**Lattice parameter c and mean nearest-neighbour distance computed for crystals of space group I-42m that contain phosphorus**

The lattice parameter c and mean nearest-neighbour distance given here for 6 crystals of space group I-42m that contain phosphorus are results of WC calculations carried out with GPAW 26.7.0. The mean atomic mass column follows directly from the formula, not from the calculations.

```
crystal    c (Å)  mean atomic mass (u)  mean nearest-neighbour distance (Å)
In4As3P    12.05                    89                               2.5827
Ga4As3P    11.27                    67                               2.4145
Al4As3P    11.26                    45                               2.4107
AgAu2PSe4  11.21                   106                               2.4013
Li2AgPSe4  10.89                    59                               2.3487
Cu2AgPSe4  10.45                    73                               2.3481
```

Without exception, the ranking by mean nearest-neighbour distance coincides with the ranking by lattice parameter c. The series Al4As3P 11.26 Å, Ga4As3P 11.27 Å, In4As3P 12.05 Å follows one element down its group, and the lattice parameter c is higher at each step.